What follows is a table of 8 crystals that contain gallium, each given with its volume per atom and band gap. None of these figures was measured: they come from calculations with PBEsol, carried out in the unnamed code.

\begin{tabular}{lrrr}
\hline
crystal & structure & volume per atom (Å³) & band gap (eV) \\
\hline
GaIn3Se4 & I422 & 25.3 & 0.0 \\
Sr4Al3GaGe4 & P-6m2 & 24.6 & 0.0 \\
GaInAg2S4 & I-4 & 22.4 & 0.6 \\
BaZn3Ga & I4mm & 21.1 & 0.0 \\
GaIn2Cu3O6 & C2/m & 12.7 & 0.5 \\
Sc4Ga2Ge3O15 & Cc & 12.1 & 3.6 \\
LaSc2GaO6 & R3 & 11.9 & 4.4 \\
Sc2GaIn2N5 & R-3m & 11.3 & 1.6 \\
\hline
\end{tabular}

Averaged over the 3 crystals that contain scandium, the band gap is 3.2 eV. For the remainder, the average is 0.2 eV. Crystals with a larger band gap tend, on the whole, to have a smaller volume per atom. The tendency does not hold everywhere. For GaInAg2S4, the band gap is 0.6 eV, above the 0.0 eV of BaZn3Ga, but the volume per atom of GaInAg2S4, 22.4 Å³, is larger than that of BaZn3Ga, 21.1 Å³.